For each of 11 point defects in crystals that contain oxygen, the table gives the maximum atomic spin moment and maximum gap near the Fermi level as calculated with r2SCAN+rVV10 in VASP 6.6.1. Crystal structures were relaxed beforehand with r2SCAN.

| crystal | crystal structure | defect | max. spin moment of an atom (μB) | max. gap near the Fermi level (eV) |
|---|---|---|---|---|
| MgMnO2 | P2_1/m | O interstitial, cell of 33 atoms | 4.464 | 2.1 |
| K2MoO4 | C2/m | Ba-doped, cell of 28 atoms | 0.635 | 3.5 |
| HfSn3O8 | C222 | 12.5% N | 0.628 | 1.9 |
| Li3ClO | Pm-3m | N-doped, cell of 40 atoms | 0.560 | 4.2 |
| YNbO4 | C2/c | 12.5% N | 0.538 | 2.0 |
| Li3TaO4 | I-43m | Mg-doped, cell of 32 atoms | 0.315 | 4.1 |
| LiNbO3 | R3c | Pd-doped, cell of 40 atoms | 0.255 | 1.5 |
| Na3SbO4 | P-43n | Sn-doped, cell of 32 atoms | 0.178 | 2.8 |
| MgZnO2 | Pmmn | 25% Na | 0.166 | 2.7 |
| Al2CO | P-6m2 | Al vacancy (next to 3 C and 2 O), cell of 31 atoms | 0.152 | 1.0 |
| Na3ClO | Pm-3m | Se-doped, cell of 40 atoms | 0.135 | 2.7 |

Sorting by maximum gap near the Fermi level does not bring the values of maximum atomic spin moment into any recognizable order. Extremes of maximum atomic spin moment: maximum 4.464 μB (the O interstitial in MgMnO2), minimum 0.135 μB (Se-doped Na3ClO).